We calculated the shear modulus, transverse speed of sound, density and formation energy of 11 crystals that contain tin with PBEsol, using the unnamed code. The table shows the results.

| crystal | structure | shear modulus (GPa) | transverse speed of sound (km/s) | density (g/cm³) | formation energy (eV/atom) |
|---|---|---|---|---|---|
| InAu2SnSb | P3m1 | 6.6 | 0.794 | 10.430 | -0.099 |
| CsSnCl3 | Pnma | 7.8 | 1.426 | 3.830 | -1.499 |
| GeSn3Se8 | C2 | 8.0 | 1.269 | 4.964 | -0.255 |
| InAu2Sn | P-6m2 | 22.4 | 1.379 | 11.807 | -0.230 |
| SiGe6Sn4C | Cm | 36.2 | 2.559 | 5.531 | 0.236 |
| Ge2SnPbSe4 | P4/mmm | 37.2 | 2.373 | 6.604 | -0.304 |
| ThPdSn | half-Heusler | 44.5 | 2.105 | 10.043 | -0.888 |
| Si5Ge7Sn2 | Imm2 | 46.2 | 3.187 | 4.553 | 0.049 |
| Lu5Sn3 | P6_3/mcm | 51.1 | 2.254 | 10.070 | -0.710 |
| Hf2SiSnO8 | I-4m2 | 68.3 | 3.050 | 7.337 | -2.784 |
| Ba3ZrSn2O9 | P4/mmm | 96.7 | 3.747 | 6.890 | -2.670 |

As a tendency, the shear modulus increases with the transverse speed of sound, so crystals with a higher transverse speed of sound mostly show a higher shear modulus. SiGe6Sn4C and ThPdSn break the pattern. The transverse speed of sound is 2.559 km/s for SiGe6Sn4C and 2.105 km/s for ThPdSn, yet the shear modulus of SiGe6Sn4C, 36.2 GPa, is lower than the 44.5 GPa of ThPdSn.